### Shear modulus and volume per atom of crystals of three elements

This entry gives shear modulus and volume per atom for 15 crystals of three elements. The values come from MACE-MPA-0 calculations in MACE. The column for mean atomic mass is not computed. It is taken from the chemical formula.

```
crystal    structure  shear modulus (GPa)  mean atomic mass (u)  volume per atom (Å³)
FePt6Si       P4/mmm                73.47                156.80                 14.92
Pb2SeS          C2/m                22.90                131.36                 28.74
FeCo6Pt7      P4/mmm               108.47                126.79                 13.61
Ir2SiGe       P2_1/m                85.65                121.29                 15.14
Co2Ni3Pt3       Pmmm                97.00                109.90                 12.94
Hf4P3C          Pmmm                92.55                102.36                 16.39
Y3BiSe4        Pm-3m                13.54                 98.95                 25.51
Co5W2Mo         Cmmm               105.37                 94.79                 12.34
CoNi5Pt2        Immm                96.39                 92.82                 12.36
Ta4Al11Ru       C222                88.49                 70.10                 15.42
Gd3GaO6           R3                47.05                 63.75                 13.92
BaMgS2          R-3m                20.34                 56.44                 25.25
NdMn6Si6      P6/mmm                77.31                 49.41                 13.55
Mn5CdS6         C2/m                20.61                 48.29                 18.15
ZrSiO         P4/nmm               111.29                 45.10                 13.35
```

For shear modulus, the top value is 111.29 GPa, for ZrSiO. The bottom value is 13.54 GPa, for Y3BiSe4. A higher shear modulus mostly goes with a smaller volume per atom in this table. Hf4P3C goes against this: its shear modulus is higher than that of Gd3GaO6 (92.55 GPa against 47.05 GPa), yet its volume per atom is larger (16.39 Å³ against 13.92 Å³). A further case runs against the trend. FeCo6Pt7 has a higher shear modulus than CoNi5Pt2 (108.47 GPa and 96.39 GPa). Even so, the volume per atom of FeCo6Pt7 is larger than that of CoNi5Pt2 (13.61 Å³ and 12.36 Å³). Compare BaMgS2 with Mn5CdS6. Shear modulus: 20.34 GPa and 20.61 GPa, nearly the same. Volume per atom: 25.25 Å³ and 18.15 Å³, clearly different. The 3 crystals that contain sulfur have a mean shear modulus of 21.28 GPa. The others have a mean shear modulus of 83.05 GPa.